**Distance to the site's neighbours and change in volume per atom calculated for point defects in crystals that contain germanium**

I calculated the distance to the site's neighbours and change in volume per atom of 9 point defects in crystals that contain germanium with PET-MAD-S 1.6, using UPET 0.3.1, and collected the results in the following table.

| crystal | crystal structure | defect | mean distance to neighbours (Å) | change in volume (%) |
|---|---|---|---|---|
| Si3Ge2SnC2 | Pm | 25% P | 2.38 | 7.0 |
| ZrGeO4 | I4_1/a | 10% Si | 1.66 | -0.6 |
| W2MoSi4Ge2 | Fmm2 | Ti-doped, cell of 27 atoms | 2.64 | 0.2 |
| SiGe2Sn | R3m | B-doped, cell of 28 atoms | 2.18 | -3.2 |
| GeSn | wurtzite | 12.5% P | 2.67 | -0.4 |
| Si9Ge | R3m | 2.78% As | 2.44 | 0.2 |
| Cd4SiGeO8 | P3m1 | 6.25% F | 1.66 | 1.5 |
| SiGe2Sn3 | P3m1 | Bi-doped, cell of 24 atoms | 2.82 | 1.5 |
| Si3GeO8 | Cmmm | In-doped, cell of 24 atoms | 2.05 | 8.3 |

Across the table, the distance to the site's neighbours did not follow the change in volume per atom in any clear way. Of all the crystals in the table, In-doped Si3GeO8 had the largest change in volume per atom (8.3 %), and B-doped SiGe2Sn had the smallest change in volume per atom (-3.2 %).